Calculated band gap and ionisation energy of films with (100) faces

The table below gives the band gap and ionisation energy of 7 films with (100) faces, all calculated with PBE in CP2K 2026.2. Structural relaxation had been carried out earlier with PBEsol.

```
crystal	crystal structure	film	band gap (eV)	ionisation energy (eV)
SiO2(100)	rutile	6.3 Å	4.6	8.998
Al2O3(100)	C2/m	5.7 Å	4.3	7.166
YTaO4(100)	P2_1	15.3 Å	2.9	6.822
GaAl3N4(100)	Pmn2_1	4.7 Å	1.9	5.444
BaZnAsF(100)	P4/nmm	4.2 Å	1.0	3.983
CdPb3Te4(100)	C2/m	14.6 Å	0.8	4.114
TiAg4S4(100)	I-42m	8.8 Å	0.6	5.323
```

- Crystals with a higher ionisation energy tend to have a larger band gap as well, although the relation is not strict.
- Compared with BaZnAsF(100), TiAg4S4(100) has the higher ionisation energy (5.323 eV against 3.983 eV) and yet the smaller band gap (0.6 eV against 1.0 eV).
- The 3 crystals that contain oxygen have a mean ionisation energy of 7.662 eV, against 4.716 eV for the others.